On the effective electron mass and maximum zone-centre phonon frequency without LO shift of crystals that contain aluminium

The following table gathers calculated effective electron mass and maximum zone-centre phonon frequency without LO shift for 7 crystals that contain aluminium. The calculations were performed in VASP 6.6.1 at the r2SCAN level.

```
crystal     structure  electron mass (mₑ)  max. phonon at Γ, no LO shift (cm⁻¹)
AlIn3Sb2P2       Amm2               0.062                                353.38
GaAlAs2         P-4m2               0.160                                374.77
Al5SbAs2P2       Imm2               0.361                                435.31
AlBP2            P3m1               0.412                                700.63
AlBiO3            R3c               0.379                                743.36
GaAl3N4         P-4m2               0.376                                838.95
RbAlC2O6          R-3               1.401                               1454.09
```

Of the crystals in the table, RbAlC2O6 has the largest effective electron mass, at 1.401 mₑ, and AlIn3Sb2P2 the smallest, at 0.062 mₑ. Taken as a whole, the table shows the maximum zone-centre phonon frequency without LO shift increasing with the effective electron mass, albeit not in every case. The tendency does not hold for AlBP2 and GaAl3N4. Although the effective electron mass of AlBP2 is larger (0.412 mₑ as against 0.376 mₑ), its maximum zone-centre phonon frequency without LO shift of 700.63 cm⁻¹ is lower than the 838.95 cm⁻¹ of GaAl3N4.